The table below has 13 crystals of space group P-4m2 that contain oxygen in it. The columns are elastic constant C12, shear modulus, elastic constant C11 and formation energy. None of it is measured. It all comes from MACE-MPA-0 runs in MACE 0.3.16.

| crystal | C12 (GPa) | shear modulus (GPa) | C11 (GPa) | formation energy (eV/atom) |
|---|---|---|---|---|
| Cu2SeO | 50 | 9.2 | 100.53 | -0.342 |
| TlCuO2 | 88 | 18.5 | 146.56 | -0.631 |
| Zn3CdTe2O2 | 60 | 14.1 | 88.56 | -0.759 |
| Cd2SeO | 51 | 12.1 | 93.04 | -0.821 |
| Na3Ag3I2O2 | 33 | 17.4 | 59.93 | -0.826 |
| Zn2SeO | 54 | 28.0 | 135.41 | -1.027 |
| Cs2K3CuTeO2 | 11 | 8.7 | 32.43 | -1.094 |
| MgHgO2 | 49 | 25.3 | 144.95 | -1.521 |
| MgZnCd2O4 | 56 | 28.3 | 156.96 | -1.631 |
| MgCdO2 | 48 | 30.3 | 152.35 | -1.930 |
| MgZnO2 | 60 | 43.7 | 206.77 | -2.165 |
| Mg3CdO4 | 44 | 37.6 | 169.15 | -2.330 |
| ZrHfSn2O8 | 99 | 31.8 | 258.47 | -2.646 |

- For the formation energy, the two ends are Cu2SeO at -0.342 eV/atom and ZrHfSn2O8 at -2.646 eV/atom.
- Put the formation energy next to the shear modulus. Mostly, when one goes up, the other goes down.
- The trend isn't perfect. Compare TlCuO2 with Cs2K3CuTeO2. Formation energy: -0.631 eV/atom and -1.094 eV/atom. Shear modulus: 18.5 GPa and 8.7 GPa. So TlCuO2 has the higher formation energy, but its shear modulus is higher.
- In the series MgZnO2 -2.165 eV/atom, MgCdO2 -1.930 eV/atom, MgHgO2 -1.521 eV/atom, only one element changes, going down the group. And the formation energy climbs every step of the way.